### Band gap and effective hole mass for a set of crystals of three elements

Listed below are 8 crystals of three elements with their band gap and effective hole mass. The values were calculated in ABINIT 10.8.3 at the AM05 level. The calculations used structures previously relaxed with PBEsol.

```
crystal  structure  band gap (eV)  hole mass (mₑ)
LiBeSb      P4/nmm            0.6             0.2
AlB2As3       Imm2            0.4             0.2
B4AsP3       I-42m            1.1             0.3
InBN2        P-4m2            0.9             0.3
SrTiN2      P4/nmm            0.7             0.3
LiNbO2    P6_3/mmc            1.7             0.6
MgZnO2          Pm            1.8             0.9
CaMgH4      I4_1md            3.0             1.2
```

The 3 crystals that contain boron had a mean effective hole mass of 0.3 mₑ, the others one of 0.6 mₑ. Crystals with a larger band gap mostly had a larger effective hole mass as well.